Table of density, density of states near the Fermi level and Fermi velocity for crystals of space group P-6m2 that contain phosphorus

Here we collect calculated density, density of states near the Fermi level and Fermi velocity for 16 crystals of space group P-6m2 that contain phosphorus. The calculations used PBE and were run in VASP.

```
crystal  density (g/cm³)  DOS within 0.2 eV of the Fermi level (states/eV per atom)  mean Fermi velocity (×10⁵ m/s)
LiInPCl              2.9                                                        0.9                           2.233
Fe2PI                6.4                                                        0.9                           2.253
Cr2SbP               6.4                                                        0.8                           2.646
Cr2SiP               5.5                                                        0.5                           2.686
Fe2AsP               7.0                                                        1.0                           2.695
Mn2PI                5.5                                                        0.7                           2.824
Fe2SbP               7.4                                                        0.9                           2.972
Nb2AsP               7.2                                                        0.4                           3.007
Cr2AsP               5.8                                                        0.7                           3.264
Ni2PI                6.7                                                        0.8                           3.385
Cr2BiP               7.8                                                        0.5                           3.563
Mo2PN                8.0                                                        0.6                           3.908
Mo2SiP               7.1                                                        0.5                           4.278
SrInP                4.7                                                        0.4                           5.358
Mo2AsP               8.0                                                        0.5                           5.428
SrSnP                4.6                                                        0.4                           6.026
```

Crystals with a higher Fermi velocity mostly have a lower density of states near the Fermi level, though this is a tendency and not a strict rule. The trend does not hold for Ni2PI and Cr2SiP. The Fermi velocity is 3.385 ×10⁵ m/s for Ni2PI and 2.686 ×10⁵ m/s for Cr2SiP, while the density of states near the Fermi level is 0.8 states/eV per atom and 0.5 states/eV per atom respectively, so the density of states near the Fermi level of Ni2PI is higher.

Another exception is found for Mo2PN and Nb2AsP. With 3.908 ×10⁵ m/s, Mo2PN has a higher Fermi velocity than Nb2AsP with 3.007 ×10⁵ m/s, while the density of states near the Fermi level of Mo2PN (0.6 states/eV per atom) is higher than that of Nb2AsP (0.4 states/eV per atom). Fe2SbP and Nb2AsP have nearly the same Fermi velocity (2.972 ×10⁵ m/s and 3.007 ×10⁵ m/s) but clearly different densities of states near the Fermi level: 0.9 states/eV per atom and 0.4 states/eV per atom. The series Cr2AsP 3.264 ×10⁵ m/s, Cr2SbP 2.646 ×10⁵ m/s, Cr2BiP 3.563 ×10⁵ m/s replaces one element by the next one down its group each time. The Fermi velocity does not follow a steady trend along it. The mean Fermi velocity is 4.538 ×10⁵ m/s for the 3 crystals that contain molybdenum and 3.301 ×10⁵ m/s for all others.